**Calculated density of states near the Fermi level and maximum atomic spin moment for single layers that contain sulfur**

For each of 13 single layers that contain sulfur, the density of states near the Fermi level and maximum atomic spin moment were calculated with PBE in GPAW and entered in the table below.

```json
[
  {"crystal": "CrCoS2Br2", "DOS within 0.2 eV of the Fermi level (states/eV per atom)": 0.196, "max. spin moment of an atom (μB)": 2.659},
  {"crystal": "MnAlGaS4", "DOS within 0.2 eV of the Fermi level (states/eV per atom)": 0.249, "max. spin moment of an atom (μB)": 3.883},
  {"crystal": "VMo2S6", "DOS within 0.2 eV of the Fermi level (states/eV per atom)": 0.327, "max. spin moment of an atom (μB)": 0.352},
  {"crystal": "VW2SeS5", "DOS within 0.2 eV of the Fermi level (states/eV per atom)": 0.353, "max. spin moment of an atom (μB)": 0.412},
  {"crystal": "ReW2SeS5", "DOS within 0.2 eV of the Fermi level (states/eV per atom)": 0.419, "max. spin moment of an atom (μB)": 0.497},
  {"crystal": "VSnS4", "DOS within 0.2 eV of the Fermi level (states/eV per atom)": 0.426, "max. spin moment of an atom (μB)": 0.793},
  {"crystal": "HfVSe3S", "DOS within 0.2 eV of the Fermi level (states/eV per atom)": 0.453, "max. spin moment of an atom (μB)": 1.220},
  {"crystal": "Zr2VSe2S4", "DOS within 0.2 eV of the Fermi level (states/eV per atom)": 0.469, "max. spin moment of an atom (μB)": 1.085},
  {"crystal": "Ti2VSe2S4", "DOS within 0.2 eV of the Fermi level (states/eV per atom)": 0.486, "max. spin moment of an atom (μB)": 0.991},
  {"crystal": "Hf2VS6", "DOS within 0.2 eV of the Fermi level (states/eV per atom)": 0.489, "max. spin moment of an atom (μB)": 1.006},
  {"crystal": "Hf2VSe2S4", "DOS within 0.2 eV of the Fermi level (states/eV per atom)": 0.495, "max. spin moment of an atom (μB)": 1.112},
  {"crystal": "ZrTiV2S8", "DOS within 0.2 eV of the Fermi level (states/eV per atom)": 0.501, "max. spin moment of an atom (μB)": 0.977},
  {"crystal": "CrSeS", "DOS within 0.2 eV of the Fermi level (states/eV per atom)": 0.725, "max. spin moment of an atom (μB)": 2.287}
]
```

The maximum atomic spin moment ranges from 0.352 μB for VMo2S6 to 3.883 μB for MnAlGaS4. Between maximum atomic spin moment and density of states near the Fermi level the table reveals no consistent trend. For the 9 crystals that contain vanadium, the mean maximum atomic spin moment comes to 0.883 μB. The remaining crystals average 2.332 μB.